**Mean nearest-neighbour distance and surface energy of films with (001) faces**

All of the numbers in the following table come from calculations with PET-MAD-S 1.6, run in UPET. They give the mean nearest-neighbour distance and surface energy of 9 films with (001) faces.

<table>
<tr><th>crystal</th><th>crystal structure</th><th>film</th><th>mean nearest-neighbour distance (Å)</th><th>surface energy (J/m²)</th></tr>
<tr><td>In(001)</td><td>bcc</td><td>11.2 Å</td><td>3.2027</td><td>0.47</td></tr>
<tr><td>CaI2(001)</td><td>Pnnm</td><td>13.7 Å</td><td>3.0562</td><td>0.30</td></tr>
<tr><td>SrTe2(001)</td><td>Pa-3</td><td>7.9 Å</td><td>2.9418</td><td>0.27</td></tr>
<tr><td>YS(001)</td><td>rock salt</td><td>13.8 Å</td><td>2.7154</td><td>0.60</td></tr>
<tr><td>Ta2Mo(001)</td><td>Fmmm</td><td>6.8 Å</td><td>2.6886</td><td>2.66</td></tr>
<tr><td>ZrSi(001)</td><td>Pnma</td><td>10.6 Å</td><td>2.5587</td><td>2.32</td></tr>
<tr><td>W2MoSi6(001)</td><td>C222</td><td>13.3 Å</td><td>2.5077</td><td>1.87</td></tr>
<tr><td>Fe(001)</td><td>fcc</td><td>5.1 Å</td><td>2.3656</td><td>3.81</td></tr>
<tr><td>LuN(001)</td><td>rock salt</td><td>11.9 Å</td><td>2.3089</td><td>1.53</td></tr>
</table>

As a rule of thumb for this table, a higher surface energy mostly comes with a smaller mean nearest-neighbour distance, even if not every pair of crystals follows it. Not every pair follows the trend, however. Ta2Mo(001) has a higher surface energy than LuN(001), with 2.66 J/m² compared with 1.53 J/m², but its mean nearest-neighbour distance of 2.6886 Å is larger than the 2.3089 Å of LuN(001). Of all the crystals listed, In(001) has the largest mean nearest-neighbour distance (3.2027 Å) and LuN(001) the smallest (2.3089 Å).